# Maximum gap near the Fermi level, distance to the site's neighbours and change in volume per atom across germanium-doped crystals

We calculate the maximum gap near the Fermi level, distance to the site's neighbours and change in volume per atom of 8 germanium-doped crystals with PBE, running VASP, and collect the results in this table.

```
crystal    crystal structure                                                               defect  max. gap near the Fermi level (eV)  mean distance to neighbours (Å)  change in volume (%)
Al2Ga3P5                 R3m                                           Ge-doped, cell of 30 atoms                                1.23                           2.4445                  1.09
GaP                    I-4m2  Ge-doped, +1.2% biaxial strain in the (001) plane, cell of 32 atoms                                0.96                           2.4427                  0.50
SnF2                P4_12_12                                           Ge-doped, cell of 24 atoms                                3.34                           2.0838                 -0.90
La2AlGaO6                R-3                                           Ge-doped, cell of 40 atoms                                2.85                           2.0751                  1.39
ZrHf3O8                P-4m2                                           Ge-doped, cell of 24 atoms                                3.64                           1.9586                 -2.89
AlCuO2                  R-3m                                           Ge-doped, cell of 28 atoms                                1.19                           1.9578                  2.50
AlGa2N3                   R3                                           Ge-doped, cell of 24 atoms                                1.94                           1.9499                  2.52
LuBO3                   R-3c                                           Ge-doped, cell of 30 atoms                                2.25                           1.8054                  2.84
```

A larger distance to the site's neighbours generally goes with a smaller change in volume per atom in this table. Ge-doped Al2Ga3P5 and Ge-doped ZrHf3O8 run against this tendency: Ge-doped Al2Ga3P5 has the larger distance to the site's neighbours (2.4445 Å against 1.9586 Å), yet its change in volume per atom is larger (1.09 % against -2.89 %). Ge-doped ZrHf3O8 shows the smallest change in volume per atom (-2.89 %), while Ge-doped LuBO3 shows the largest (2.84 %).